MACE was used with MACE-MPA-0+D3(BJ) to calculate density and mean nearest-neighbour distance. The calculations cover 7 crystals of space group C2/m that contain oxygen. The table below gives the results. The chemical formula alone gives the mean atomic mass. It is listed for reference, not as a calculated result.

| crystal | density (g/cm³) | mean atomic mass (u) | mean nearest-neighbour distance (Å) |
|---|---|---|---|
| Cs3GaO3 | 5.21 | 73.78 | 2.3358 |
| Ca3MnO4 | 3.78 | 29.90 | 2.3281 |
| Rb3GaO3 | 4.42 | 53.45 | 2.2641 |
| ZnCd3O4 | 7.83 | 58.33 | 2.2511 |
| K3GaO3 | 3.13 | 33.57 | 2.2002 |
| GaBiO3 | 7.97 | 65.34 | 2.0349 |
| Na3GaO3 | 3.27 | 26.67 | 2.0285 |

For GaBiO3, the density is 7.97 g/cm³. No other crystal in the table reaches this value. At the other end, K3GaO3 has the lowest density, 3.13 g/cm³. As a rule, the mean atomic mass is higher in crystals whose density is higher.

The tendency does not hold for every pair. For Ca3MnO4, the density is higher than for K3GaO3 (3.78 g/cm³ and 3.13 g/cm³), but the mean atomic mass is lower (29.90 u and 33.57 u). The volume per atom of K3GaO3 is 17.794 Å³. For Ca3MnO4 it is 13.126 Å³. This difference makes K3GaO3 the less dense crystal, even though its atoms are heavier.